## Maximum zone-centre phonon frequency without LO shift, refractive index, mean nearest-neighbour distance and static permittivity of crystals of two elements

For 13 crystals of two elements, maximum zone-centre phonon frequency without LO shift, refractive index, mean nearest-neighbour distance and static permittivity were computed at the r2SCAN+D3(BJ)-ATM level with the unnamed plane-wave code, as listed below.

| crystal | max. phonon at Γ, no LO shift (cm⁻¹) | long-wavelength refractive index | mean nearest-neighbour distance (Å) | static relative permittivity |
|---|---|---|---|---|
| NaI (rock salt) | 124.77 | 1.792 | 3.20 | 6.55 |
| ZnS (wurtzite) | 344.98 | 2.320 | 2.32 | 8.28 |
| NaH (rock salt) | 567.48 | 1.701 | 2.38 | 8.13 |
| BAs (zinc blende) | 703.25 | 3.047 | 2.07 | 9.35 |
| CdS (wurtzite) | 300.04 | 2.323 | 2.53 | 8.76 |
| Li2O (antifluorite) | 557.07 | 1.653 | 1.97 | 6.75 |
| MgS (rock salt) | 247.08 | 2.215 | 2.59 | 13.73 |
| HgO (P3_221) | 593.99 | 2.346 | 2.03 | 10.25 |
| TiO2 (Fd-3m) | 1012.95 | 1.727 | 1.81 | 6.74 |
| MgS (wurtzite) | 346.91 | 1.940 | 2.44 | 6.25 |
| NaF (rock salt) | 270.23 | 1.352 | 2.29 | 4.55 |
| GaN (wurtzite) | 702.40 | 2.323 | 1.94 | 9.80 |
| CaC2 (C2/m) | 1937.63 | 1.922 | 1.68 | 8.57 |

The maximum zone-centre phonon frequency without LO shift and the mean nearest-neighbour distance tend to move in opposite directions across the table. Counterexample: MgS (wurtzite), maximum zone-centre phonon frequency without LO shift 346.91 cm⁻¹, mean nearest-neighbour distance 2.44 Å, against NaF, maximum zone-centre phonon frequency without LO shift 270.23 cm⁻¹, mean nearest-neighbour distance 2.29 Å. The maximum zone-centre phonon frequency without LO shift is higher for MgS (wurtzite), the mean nearest-neighbour distance larger. The mean nearest-neighbour distance is largest for NaI at 3.20 Å and smallest for CaC2 at 1.68 Å.